The 13 crystals that contain lithium in this table are compared by band gap on the k-point mesh, formation energy and maximum atomic spin moment. The calculations used PBE+U and were run in VASP 6.6.1. Zero stands for any gap under 0.1 eV. Unlike the calculated properties, the mean atomic mass requires nothing beyond the formula.

```
crystal,structure,gap on the k-point mesh (eV),formation energy (eV/atom),max. spin moment of an atom (μB),mean atomic mass (u)
Li2GaCoF7,Imma,3.3,-2.81,2.8,25
Cs2LiCr3F12,R-3m,3.1,-3.13,2.9,36
Li2CrAgF6,P2_1/c,2.9,-2.75,2.9,29
Li3TiCr3O8,C2/m,2.5,-2.60,2.9,24
NaLi2MnF6,P2_1/c,2.3,-3.01,3.8,21
Li2VFeF7,Imm2,2.1,-2.99,3.8,23
Li3Fe4SbO8,C2/m,2.0,-1.86,3.7,31
Li3TiFe4O8,P-1,1.2,-2.13,4.2,26
NaLi2Cr6O12,P-3,0.0,-2.22,2.7,26
LiNi6Ag2F18,P321,0.0,-2.11,1.8,34
LiTi2Mn6O13,R-3,0.0,-2.36,4.1,29
LiEuPb,P6_3mc,0.0,-0.44,6.8,122
Li3Mn6O13,C2/m,0.0,-1.81,3.4,25
```

Of the crystals in the table, 6 contain fluorine. Their mean band gap on the k-point mesh is 2.3 eV, against 0.8 eV for the remaining crystals. Crystals with a larger band gap on the k-point mesh tend to have a lower formation energy. Compare Li3Fe4SbO8 (band gap on the k-point mesh 2.0 eV, formation energy -1.86 eV/atom) with LiTi2Mn6O13 (band gap on the k-point mesh 0.0 eV, formation energy -2.36 eV/atom). The band gap on the k-point mesh is larger for Li3Fe4SbO8, but the formation energy is higher, contrary to the tendency. The tendency is also broken by Li2GaCoF7 and NaLi2MnF6. Although the band gap on the k-point mesh of Li2GaCoF7 is larger, at 3.3 eV against 2.3 eV, its formation energy of -2.81 eV/atom is higher than the -3.01 eV/atom of NaLi2MnF6.